None of the numbers in this table were measured. They are the degree of spin polarisation near the Fermi level and density of states near the Fermi level of 9 crystals that contain silicon, computed with PBEsol in VASP 6.6.1. A calculation of this sort does not reveal whether all of these crystals can be synthesised. Several may exist only on paper.

| crystal | degree of spin polarisation (%) | DOS within 0.2 eV of the Fermi level (states/eV per atom) |
|---|---|---|
| Co2Si (P-62m) | 46.0 | 0.9 |
| CoNi2Ru3Si3 (I-4m2) | 17.8 | 1.1 |
| LaCoCuSi2 (I-4m2) | 22.5 | 0.7 |
| V2NiPdSi2 (R3m) | 20.1 | 0.8 |
| Fe2Si (P-3m1) | 52.4 | 0.6 |
| VNi2PtSi4 (Pm) | 2.2 | 0.5 |
| SrMnSi (P4/nmm) | 18.3 | 0.7 |
| VSi4C5 (R3m) | 33.0 | 0.2 |
| SmNiPtSi2 (I4mm) | 79.7 | 2.0 |

The degree of spin polarisation near the Fermi level does not appear to follow the density of states near the Fermi level in any clear way for this set of crystals. No crystal here exceeds SmNiPtSi2 in density of states near the Fermi level, which reaches 2.0 states/eV per atom, and none falls below VSi4C5, at 0.2 states/eV per atom. If we separate the 3 crystals that contain vanadium from the rest, the mean density of states near the Fermi level comes to 0.5 states/eV per atom for that group and 1.0 states/eV per atom for the others.